**Elastic constant C12, density, elastic constant C33 and shear modulus: results for crystals that contain manganese**

We ran MACE-MPA-0 calculations in MACE 0.3.16 for 9 crystals that contain manganese. The table shows the resulting elastic constant C12, density, elastic constant C33 and shear modulus.

| crystal | C12 (GPa) | density (g/cm³) | C33 (GPa) | shear modulus (GPa) |
|---|---|---|---|---|
| La2MnAl8 (P4/mmm) | 30.03 | 4.09 | 142.44 | 55.9 |
| Y2MnNiO6 (P-6m2) | 102.99 | 4.98 | 211.08 | 56.2 |
| MnCdO2 (R-3m) | 125.19 | 6.55 | 212.65 | 50.1 |
| MnCuP (P-62m) | 33.81 | 6.58 | 122.24 | 41.2 |
| MnMoCS (P-6m2) | 77.77 | 6.70 | 208.96 | 37.5 |
| MnFeNi5Pd (P4/mmm) | 136.28 | 8.84 | 270.98 | 93.2 |
| MnFeMo2 (P4/mmm) | 182.50 | 9.39 | 242.17 | 55.2 |
| Mn5Co3Pt2 (P4/mmm) | 123.32 | 10.60 | 245.82 | 81.2 |
| Mn2NiHg3 (P4/mmm) | 81.85 | 12.23 | 94.00 | 20.1 |

In most cases, the crystal with the higher elastic constant C12 also has the higher elastic constant C33. The trend fails for Mn2NiHg3 and La2MnAl8. Mn2NiHg3 has the higher elastic constant C12 of the two, 81.85 GPa against 30.03 GPa. Still, its elastic constant C33 is lower, at 94.00 GPa against 142.44 GPa. Of all crystals here, MnFeMo2 has the highest elastic constant C12 (182.50 GPa) and La2MnAl8 the lowest elastic constant C12 (30.03 GPa).